# Calculated outward shift of the neighbours and defect formation energy of nitrogen vacancies

The following table gives the calculated outward shift of the neighbours and defect formation energy for each of 10 nitrogen vacancies. All values were obtained with MACE-MPA-0 in MACE.

| crystal | crystal structure | defect | mean outward shift of neighbours (Å) | defect formation energy (eV) |
|---|---|---|---|---|
| YScN2 | Pmmn | N vacancy (next to 4 Sc and 2 Y), cell of 31 atoms | 0.122 | 3.0 |
| Sc5InN6 | C2/m | N vacancy (next to 1 In and 5 Sc), cell of 23 atoms | 0.050 | 3.1 |
| Sc3AlN | Pm-3m | N vacancy, cell of 39 atoms | 0.048 | 4.6 |
| NaScZn4N4 | P2/m | N vacancy (next to 1 Na, 2 Sc and 4 Zn), cell of 29 atoms | -0.036 | 1.5 |
| WMoN2 | P3m1 | N vacancy (site 3 of 4), cell of 31 atoms | -0.064 | 1.5 |
| AlGa5N6 | P31m | N vacancy (site 3 of 3), cell of 35 atoms | -0.076 | 4.0 |
| Al4InN5 | R3m | N vacancy (site 1 of 5), cell of 39 atoms | -0.084 | 0.9 |
| BN | wurtzite | N vacancy, +1.5% biaxial strain in the (0001) plane, cell of 35 atoms | -0.119 | 4.6 |
| AlGa2In3N6 | P3m1 | N vacancy (site 2 of 6), cell of 35 atoms | -0.148 | 0.5 |
| LiSiNO | Pca2_1 | N vacancy, cell of 31 atoms | -0.153 | 4.9 |

No clear tendency links the defect formation energy with the outward shift of the neighbours in this set of crystals.

All defects considered here are neutral. Their energies are given for atoms exchanged with the pure elements.